Below are 11 films with (001) faces with their electron affinity, minimum direct gap and mean nearest-neighbour distance, as calculated in Quantum ESPRESSO with PBE.

| crystal | crystal structure | film | electron affinity (eV) | minimum direct gap (eV) | mean nearest-neighbour distance (Å) |
|---|---|---|---|---|---|
| TlCl(001) | rock salt | 13.1 Å | 2.51 | 3.0 | 3.0375 |
| CaSe(001) | rock salt | 8.9 Å | 2.51 | 2.3 | 2.9362 |
| RbF(001) | rock salt | 17.2 Å | 0.80 | 4.9 | 2.8381 |
| ZnAs(001) | Pbca | 7.6 Å | 3.88 | 1.0 | 2.4547 |
| OsS2(001) | Pa-3 | 5.7 Å | 4.41 | 0.5 | 2.2845 |
| Ba2HfO4(001) | I4/mmm | 13.6 Å | 0.94 | 2.9 | 2.2797 |
| NaLuO2(001) | I4_1/amd | 10.1 Å | 1.44 | 2.9 | 2.1915 |
| ScN(001) | rock salt | 4.5 Å | 2.84 | 0.5 | 2.1317 |
| ZrSO(001) | P2_13 | 5.7 Å | 3.21 | 2.5 | 2.1237 |
| TaNO(001) | C2/m | 6.4 Å | 4.04 | 2.0 | 1.9408 |
| Nb3N5(001) | Cmcm | 5.2 Å | 4.89 | 0.5 | 1.9360 |

There is a rough trend that the electron affinity is smaller where the minimum direct gap is larger. The trend breaks for TaNO(001) and ScN(001). TaNO(001) has a minimum direct gap of 2.0 eV and ScN(001) one of 0.5 eV, yet the electron affinity is 4.04 eV for TaNO(001) and 2.84 eV for ScN(001), so larger for TaNO(001). The electron affinity ranges from 0.80 eV for RbF(001) up to 4.89 eV for Nb3N5(001). Crystals that contain nitrogen (3 of them) have a mean electron affinity of 3.92 eV, compared with 2.46 eV for the others.